**Gap between filled and empty levels and change in volume per atom of point defects in crystals that contain iodine**

For this table we took 10 point defects in crystals that contain iodine and ran PBE calculations in the unnamed code to get their gap between filled and empty levels and change in volume per atom.

```
crystal      crystal structure                                                             defect  gap between filled and empty levels (eV)  change in volume (%)
AgI                zinc blende                                         Na-doped, cell of 32 atoms                                      1.44                  1.35
BaIF                    P4/nmm                                          S-doped, cell of 24 atoms                                      0.50                 -2.09
Cs3La3Si2I4                 Cc                                         Hf-doped, cell of 24 atoms                                      0.24                 -3.51
Cs2SnI3Br3                Fmm2                                         Te-doped, cell of 36 atoms                                      0.23                  0.44
CsCu2I3                   Cmcm                                         Te-doped, cell of 24 atoms                                      0.09                 -0.08
InCuPI              I2_12_12_1                                                             25% Pd                                      0.00                  0.55
AgBiAsI                    R3m                                                            14.3% S                                      0.00                 -1.28
TlI                     I4/mmm  Zn-doped, +1% biaxial strain in the (001) plane, cell of 32 atoms                                      0.00                 -1.03
Cs2SnI6                  Fm-3m                                          S-doped, cell of 36 atoms                                      0.00                 -1.15
MgCdPI                    P3m1  S-doped, −1% biaxial strain in the (0001) plane, cell of 36 atoms                                      0.00                  0.36
```

We looked for a link between change in volume per atom and gap between filled and empty levels and, for these crystals, did not find a clear one.